Below are formation energy, lattice parameter a, density of states near the Fermi level and density of 7 crystals of space group Pn-3m. All values were calculated in VASP with r2SCAN.

```
crystal  formation energy (eV/atom)  a (Å)  DOS within 0.2 eV of the Fermi level (states/eV per atom)  density (g/cm³)
Zn3P2                        -0.071   5.65                                                      0.084             4.76
Zn3As2                       -0.043   5.86                                                      0.120             5.72
Cd3P2                         0.070   6.20                                                      0.070             5.56
Hg3P2                         0.486   6.30                                                      0.357             8.80
Hg3As2                        0.341   6.49                                                      0.428             9.13
Sn3P2                         0.378   6.56                                                      0.323             4.92
Cd3Bi2                        0.156   6.95                                                      0.345             7.48
```

Density of states near the Fermi level and density tend to rise together. The trend does not hold for Zn3P2 and Cd3P2. Zn3P2 has the higher density of states near the Fermi level, 0.084 states/eV per atom against 0.070 states/eV per atom, but its density is lower, 4.76 g/cm³ against 5.56 g/cm³. With only one element changing down its group, the density of states near the Fermi level goes up and down: Zn3P2 0.084 states/eV per atom, Cd3P2 0.070 states/eV per atom, Hg3P2 0.357 states/eV per atom.